### Crystals of space group C2/m: density and volume per atom

The values of density and volume per atom in this table are calculated, not measured. They come from PBEsol runs in VASP for 10 crystals of space group C2/m. The mean atomic mass needs no calculation. The formula fixes it.

| crystal | mean atomic mass (u) | density (g/cm³) | volume per atom (Å³) |
|---|---|---|---|
| LiCl | 21.2 | 2.0 | 17.5 |
| Na | 23.0 | 1.1 | 36.4 |
| Al3Cu2 | 41.6 | 4.7 | 14.6 |
| HgC2S2N2 | 45.2 | 3.8 | 20.0 |
| Cu | 63.5 | 9.3 | 11.4 |
| NaI | 74.9 | 3.6 | 35.0 |
| Ni3Sn4 | 93.0 | 8.8 | 17.5 |
| Tl2SnS4 | 93.7 | 6.5 | 23.9 |
| Mo | 96.0 | 10.4 | 15.3 |
| WSeS | 98.3 | 8.5 | 19.2 |

The density tends to fall as the volume per atom rises. Some crystals do not follow this. Tl2SnS4 and LiCl do not fit the tendency. The volume per atom is 23.9 Å³ for Tl2SnS4 and 17.5 Å³ for LiCl. The density is 6.5 g/cm³ for Tl2SnS4 and 2.0 g/cm³ for LiCl, so the density of Tl2SnS4 is higher. Tl2SnS4 has the larger volume per atom, yet it is denser than LiCl. Its atoms are heavier on average, 93.7 u against 21.2 u. Density is mean atomic mass over volume per atom, so this accounts for the difference. The largest volume per atom here is 36.4 Å³, for Na. The smallest is 11.4 Å³, for Cu.